I ran PBEsol calculations in the unnamed code for 10 crystals of four elements, and the table gives the resulting minimum direct gap and formation energy.

```
crystal      structure  minimum direct gap (eV)  formation energy (eV/atom)
Sr2ZrHfO6       P4/mmm                    3.662                       −3.35
SrHf2PbO6        I-42m                    3.422                       −2.99
La2ScAlO6        P-6m2                    3.366                       −3.32
MgHfTiO5          Amm2                    3.193                       −3.18
LaAl2BiO6          R32                    2.812                       −2.77
ScInC3N6           R3c                    2.699                       −0.37
ZnTeH4N2          P2_1                    2.241                       −0.26
La3Ge2N3O4       I-4m2                    1.199                       −1.89
LiCuBrF           P3m1                    0.809                       −1.24
Al2Ga3Sb4As       Imm2                    0.277                       −0.14
```

Of the crystals listed, Sr2ZrHfO6 has the largest minimum direct gap, at 3.662 eV, while Al2Ga3Sb4As has the smallest, at 0.277 eV. As a rule, though not without exceptions, a larger minimum direct gap goes together with a lower formation energy in this table. This does not hold for ScInC3N6 and La3Ge2N3O4. Although the minimum direct gap of ScInC3N6 is larger (2.699 eV compared with 1.199 eV), its formation energy is higher (−0.37 eV/atom compared with −1.89 eV/atom). ZnTeH4N2 and LiCuBrF form a further exception: ZnTeH4N2 has the larger minimum direct gap (2.241 eV against 0.809 eV), yet its formation energy of −0.26 eV/atom is higher than the −1.24 eV/atom of LiCuBrF. Of the crystals listed, 3 contain hafnium. Their mean minimum direct gap is 3.426 eV, while the others have a mean of 1.915 eV.